Table of band gap and layer spacing for sheets that contain sulfur

The table below collects the band gap and layer spacing for 8 sheets that contain sulfur. Every value comes from a rev-vdW-DF2 calculation carried out in Quantum ESPRESSO.

| crystal | form | band gap (eV) | layer spacing (Å) |
|---|---|---|---|
| PtSeS | 2 layers | 0.5 | 5.1395 |
| MoSeS | parallel, S over a hollow | 0.8 | 6.3631 |
| ZrS2 | 2 layers | 1.0 | 5.8309 |
| ZrSeS | 3 layers | 0.5 | 6.0204 |
| ZrHfSe3S | 2 layers | 0.4 | 6.1412 |
| Hf3Se5S | 2 layers | 0.6 | 6.1833 |
| SnTeS | parallel, Te over S | 0.0 | 7.0794 |
| NbS2 | 2 layers | 0.0 | 6.0544 |

The layer spacings do not follow the band gaps in any clear way across this set. The layer spacing is largest for SnTeS, with 7.0794 Å, and smallest for PtSeS, with 5.1395 Å.